The table below lists the distance to the site's neighbours and gap between filled and empty levels of 9 point defects in crystals that contain oxygen, all calculated with PBE in VASP 6.6.1.

```json
[
  {"crystal": "ZrTi3O8", "crystal structure": "C222", "defect": "As-doped, cell of 36 atoms", "mean distance to neighbours (Å)": 2.54, "gap between filled and empty levels (eV)": 0.628},
  {"crystal": "Mg4SiGeO8", "crystal structure": "P3m1", "defect": "Sn-doped, cell of 28 atoms", "mean distance to neighbours (Å)": 2.43, "gap between filled and empty levels (eV)": 1.411},
  {"crystal": "CaH2CClO3", "crystal structure": "C2/m", "defect": "Te-doped, cell of 32 atoms", "mean distance to neighbours (Å)": 2.36, "gap between filled and empty levels (eV)": 0.248},
  {"crystal": "MgZnSn2O6", "crystal structure": "R3", "defect": "In-doped, cell of 40 atoms", "mean distance to neighbours (Å)": 2.21, "gap between filled and empty levels (eV)": 0.000},
  {"crystal": "SnSe2O6", "crystal structure": "Pa-3", "defect": "In-doped, cell of 36 atoms", "mean distance to neighbours (Å)": 2.17, "gap between filled and empty levels (eV)": 0.000},
  {"crystal": "BaSrTi2O6", "crystal structure": "Cm", "defect": "4.17% N", "mean distance to neighbours (Å)": 2.02, "gap between filled and empty levels (eV)": 0.206},
  {"crystal": "Ba2SrTi3O9", "crystal structure": "Cm", "defect": "Ta-doped, cell of 30 atoms", "mean distance to neighbours (Å)": 2.01, "gap between filled and empty levels (eV)": 0.000},
  {"crystal": "HfTiO4", "crystal structure": "I-4m2", "defect": "V-doped, cell of 30 atoms", "mean distance to neighbours (Å)": 1.96, "gap between filled and empty levels (eV)": 0.154},
  {"crystal": "WO3", "crystal structure": "P4/nmm", "defect": "12.5% Nb", "mean distance to neighbours (Å)": 1.94, "gap between filled and empty levels (eV)": 0.000}
]
```

As a rule, though not always, a crystal with a larger gap between filled and empty levels also has a larger distance to the site's neighbours. An exception is found in V-doped HfTiO4 and In-doped MgZnSn2O6, where the crystal with the larger gap between filled and empty levels, V-doped HfTiO4 (0.154 eV against 0.000 eV), has the smaller distance to the site's neighbours, 1.96 Å against 2.21 Å.